**Computed band gaps for crystals that contain nitrogen**

The table below holds the band gaps of 6 crystals that contain nitrogen, obtained from PBEsol+D3(BJ) calculations performed in VASP. The crystal structures were relaxed beforehand with HSE06+D3. The mean atomic mass requires no calculation, as the formula determines it.

\begin{tabular}{lrr}
\hline
crystal & band gap (eV) & mean atomic mass (u) \\
\hline
TeH4CN2 (Pnma) & 2.72 & 21 \\
H4SeCN2 (Pmc2\_1) & 2.86 & 15 \\
H4CN2O (Pnma) & 5.25 & 8 \\
H2C5S2N2 (P2\_1/c) & 1.80 & 14 \\
H4CSN2 (Pmc2\_1) & 3.35 & 10 \\
H2C9S2I2N2 (P-1) & 1.44 & 27 \\
\hline
\end{tabular}

In most cases, the band gap is smaller where the mean atomic mass is higher. TeH4CN2 departs from this trend: its mean atomic mass of 21 u exceeds the 14 u of H2C5S2N2, yet its band gap of 2.72 eV is larger than the 1.80 eV of H2C5S2N2. The band gap spans from 1.44 eV for H2C9S2I2N2 to 5.25 eV for H4CN2O. For the 3 crystals that contain sulfur, the band gap averages 2.20 eV, compared with 3.61 eV for the rest.

PBEsol+D3(BJ) tends to underestimate band gaps relative to experiment.